The values below are calculated with r2SCAN in GPAW and cover the mean nearest-neighbour distance and work function of 12 films with (110) faces.

```
crystal       crystal structure    film  mean nearest-neighbour distance (Å)  work function (eV)
VCoSi(110)         half-Heusler   7.6 Å                                2.255                 4.5
Li(110)                     bcc  12.1 Å                                2.949                 3.2
Ta(110)                     bcc   9.3 Å                                2.781                 4.9
In2Ge(110)         antifluorite   7.2 Å                                2.910                 4.2
TaVRu2(110)              P4/mmm   6.2 Å                                2.582                 4.7
NiRu(110)                P4/mmm   9.0 Å                                2.506                 4.9
NbAs2(110)                 C2/m   9.3 Å                                2.592                 5.1
MgScGa(110)        half-Heusler   6.8 Å                                2.750                 3.9
AlCuRu(110)        half-Heusler   6.0 Å                                2.423                 4.5
NbP(110)                 I4_1md   7.1 Å                                2.460                 3.9
RuGe(110)             CsCl type  17.0 Å                                2.559                 4.8
ZnRu2Ge(110)             P4/mmm   6.3 Å                                2.542                 4.7
```

We find no clear connection between the work function and the mean nearest-neighbour distance of these crystals. NbAs2(110) has the largest work function in the table (5.1 eV), and Li(110) has the smallest work function (3.2 eV).